**Minimum direct gaps of crystals that contain niobium**

For 9 crystals that contain niobium, the minimum direct gaps are given in the following table. The values were obtained from calculations with mBJ in VASP. The crystal structures used here had been relaxed beforehand with a different method, PBEsol. It should be kept in mind that the mean atomic mass follows from the formula and is not a result of the calculations.

```
crystal           mean atomic mass (u)  minimum direct gap (eV)
Y2TaNbO8 (C2)                     48.3                     4.65
NbInO4 (Cmmm)                     45.3                     3.13
CsLiNb2O6 (R32)                   42.2                     2.27
Na2TaNbO6 (Amm2)                  41.6                     4.88
NaNb2AgO6 (R3)                    41.3                     2.00
YNbO4 (P2/c)                      41.0                     4.43
YNbO4 (Cmmm)                      41.0                     3.40
KLiNb2O6 (R32)                    32.8                     2.72
Li2NbAsO6 (R3)                    27.8                     4.23
```

The smallest minimum direct gap in this set, 2.00 eV, belongs to NaNb2AgO6, and the largest minimum direct gap, 4.88 eV, belongs to Na2TaNbO6. No clear relation between minimum direct gap and mean atomic mass can be seen in this table. If only the 3 crystals that contain yttrium are considered, a mean minimum direct gap of 4.16 eV is obtained, compared with 3.21 eV for the remaining crystals.